Below are 15 crystals of space group P-43m with their density, elastic constant C12 and longitudinal speed of sound. The values come from GFN1-xTB calculations in tblite.

| crystal | density (g/cm³) | C12 (GPa) | longitudinal speed of sound (km/s) |
|---|---|---|---|
| SiC7 | 3.345 | 251.31 | 15.17 |
| Si3C5 | 3.103 | 170.28 | 12.46 |
| B4PN3 | 3.268 | 169.91 | 13.70 |
| Ge3C5 | 5.571 | 138.76 | 8.53 |
| B4SbP3 | 4.098 | 89.75 | 8.58 |
| TaSi3Ge4 | 5.035 | 68.83 | 4.53 |
| Si7Sn | 2.851 | 65.41 | 6.95 |
| Si5Sn3 | 4.029 | 59.06 | 5.15 |
| Al4SbP3 | 3.030 | 58.57 | 6.14 |
| In4AsN3 | 6.155 | 58.35 | 3.84 |
| In4P3N | 4.850 | 55.25 | 4.55 |
| In4AsP3 | 4.836 | 54.03 | 4.38 |
| Ga3InAs4 | 5.327 | 49.57 | 4.17 |
| Ag3AuCl4 | 4.956 | 40.91 | 3.19 |
| LiAg3Cl4 | 3.981 | 35.57 | 3.34 |

The elastic constant C12 and the longitudinal speed of sound tend to rise together. Compare TaSi3Ge4 with Al4SbP3: the elastic constant C12 is 68.83 GPa and 58.57 GPa respectively, so TaSi3Ge4 has the higher elastic constant C12, yet its longitudinal speed of sound is lower (4.53 km/s against 6.14 km/s). The tendency also fails for In4AsN3 and In4AsP3. Although In4AsN3 has the higher elastic constant C12 of the two (58.35 GPa, against 54.03 GPa for In4AsP3), its longitudinal speed of sound is lower: 3.84 km/s as opposed to 4.38 km/s. Averaged over the 3 crystals that contain carbon, the longitudinal speed of sound is 12.05 km/s, against 5.71 km/s for the rest.